Minimum direct gap and effective hole mass computed for crystals that contain niobium

Below are minimum direct gap and effective hole mass of 11 crystals that contain niobium. All values were calculated in GPAW with PBEsol.

<table>
<tr><th>crystal</th><th>structure</th><th>minimum direct gap (eV)</th><th>hole mass (mₑ)</th></tr>
<tr><td>KLaNbBiO6</td><td>F-43m</td><td>0.550</td><td>0.339</td></tr>
<tr><td>NbRhGe</td><td>half-Heusler</td><td>0.971</td><td>0.407</td></tr>
<tr><td>NbRhPb</td><td>half-Heusler</td><td>1.021</td><td>0.432</td></tr>
<tr><td>NbAlSn2O6</td><td>Amm2</td><td>1.449</td><td>0.478</td></tr>
<tr><td>NbTl3Se2S2</td><td>Fmm2</td><td>1.494</td><td>0.488</td></tr>
<tr><td>NbPb2BiO6</td><td>Amm2</td><td>1.699</td><td>0.605</td></tr>
<tr><td>BaSrNb4O12</td><td>P2/m</td><td>3.667</td><td>1.184</td></tr>
<tr><td>LuNbO4</td><td>P-4m2</td><td>1.952</td><td>1.458</td></tr>
<tr><td>YScNb2O8</td><td>P2</td><td>3.524</td><td>1.881</td></tr>
<tr><td>YNbO4</td><td>Cmmm</td><td>2.468</td><td>2.254</td></tr>
<tr><td>Ba2Nb2O7</td><td>Cmc2_1</td><td>2.669</td><td>2.561</td></tr>
</table>

On the whole, the effective hole mass is larger where the minimum direct gap is larger. Compared with YNbO4, BaSrNb4O12 has the larger minimum direct gap (3.667 eV against 2.468 eV), yet its effective hole mass of 1.184 mₑ is smaller than the 2.254 mₑ of YNbO4.

For the 8 crystals that contain oxygen, the minimum direct gap averages 2.247 eV. The remaining crystals average 1.162 eV. Of all entries, BaSrNb4O12 has the largest minimum direct gap and KLaNbBiO6 the smallest minimum direct gap, at 3.667 eV and 0.550 eV.